### Calculated volume per atom and density of crystals that contain germanium

The table gives volume per atom and density for 7 crystals that contain germanium, calculated with rev-vdW-DF2 in VASP 6.6.1. The mean atomic mass comes from the formula, not from the calculations.

```
crystal      structure  volume per atom (Å³)  density (g/cm³)  mean atomic mass (u)
Ge3SnAsS2Cl         Pm                  23.6            4.499                  63.9
Ge4SeS3           Imm2                  20.9            4.629                  58.2
BaGeBr4         P4/nmm                  31.6            4.632                  88.3
Mg2CdGeO4         P4mm                  12.9            4.779                  37.2
Si2GeSnC2         P3m1                  15.3            4.899                  45.3
GeSnO3             R-3                  15.7            5.069                  47.9
Ta4Ge3Sn2C3       P3m1                  18.3            9.170                 101.3
```

A higher mean atomic mass tends to go with a larger volume per atom, though not in every case. Not every pair follows the tendency. Ta4Ge3Sn2C3 has a higher mean atomic mass than Ge3SnAsS2Cl (101.3 u and 63.9 u), but its volume per atom is smaller (18.3 Å³ and 23.6 Å³). Of the crystals listed, BaGeBr4 has the largest volume per atom (31.6 Å³). The smallest belongs to Mg2CdGeO4 (12.9 Å³).